Listed here are 8 crystals that contain lead with their mean nearest-neighbour distance and density, as calculated with LDA in VASP. Mean atomic masses are taken from the formula of each crystal. They are not calculated results.

```
crystal               mean atomic mass (u)  mean nearest-neighbour distance (Å)  density (g/cm³)
SnPb5Te6 (C2/m)                      160.0                                3.158            8.234
AgAu3Pb4 (R3m)                       190.9                                2.885           13.904
Mg2PbSbBr3 (P4/mmm)                   88.2                                2.881            5.173
PbClF (half-Heusler)                  87.2                                2.774            6.607
SiSnPb3 (R3m)                        153.7                                2.753            7.467
Si3Sn2Pb2C3 (R3m)                     77.2                                2.254            7.210
MgCd3Pb2O8 (R-3m)                     64.6                                2.115            7.903
TiRuPb2O6 (P4/mmm)                    65.9                                2.093            9.326
```

- Where one crystal has a higher mean atomic mass than another, its mean nearest-neighbour distance is usually larger too.
- The tendency does not hold for AgAu3Pb4 and SnPb5Te6: with 190.9 u the mean atomic mass of AgAu3Pb4 is higher than the 160.0 u of SnPb5Te6, while the mean nearest-neighbour distance of AgAu3Pb4, 2.885 Å, is smaller than that of SnPb5Te6, 3.158 Å.
- No crystal here exceeds the mean nearest-neighbour distance of SnPb5Te6, which is 3.158 Å, and none falls below that of TiRuPb2O6, which is 2.093 Å.

Some of these crystals exist only on paper, and calculations like these do not show whether all of them can be made.